**The mean nearest-neighbour distance and bulk modulus of crystals that contain aluminium as calculated**

The table below lists 12 crystals that contain aluminium together with their mean nearest-neighbour distance and bulk modulus, all of which were calculated with rVV10 in the unnamed plane-wave code.

```
crystal,mean nearest-neighbour distance (Å),bulk modulus (GPa)
Al2Si2TeS (P2/m),2.414,37.6
Al2Se5 (C2/m),2.452,23.2
AlB5N6 (P-62m),1.493,124.0
Al2Cd2Se5 (P-3m1),2.535,40.1
GaAlP2 (P-4m2),2.388,78.5
BaAlSiH (P3m1),2.154,49.8
Al4BiSb3 (I4mm),2.811,26.3
Al4TeSeS2 (P3m1),2.469,31.9
AlInP2 (P-4m2),2.448,69.8
AlN (P-6m2),1.817,90.6
AlGa2InO6 (Cm),1.905,80.1
CaAlSiH (P3m1),2.091,54.0
```

The two ends of the table in bulk modulus are AlB5N6, with 124.0 GPa, and Al2Se5, with 23.2 GPa, the former having the highest bulk modulus and the latter the lowest bulk modulus. On the whole, the bulk modulus and the mean nearest-neighbour distance move in opposite directions: where the bulk modulus is higher, the mean nearest-neighbour distance is mostly smaller, with some exceptions.

Compare Al2Cd2Se5 with Al2Se5: Al2Cd2Se5 has the higher bulk modulus, 40.1 GPa against 23.2 GPa, while its mean nearest-neighbour distance of 2.535 Å is larger than the 2.452 Å of Al2Se5. A mean bulk modulus of 31.7 GPa is found for the 3 crystals that contain selenium, against 67.9 GPa for all the rest.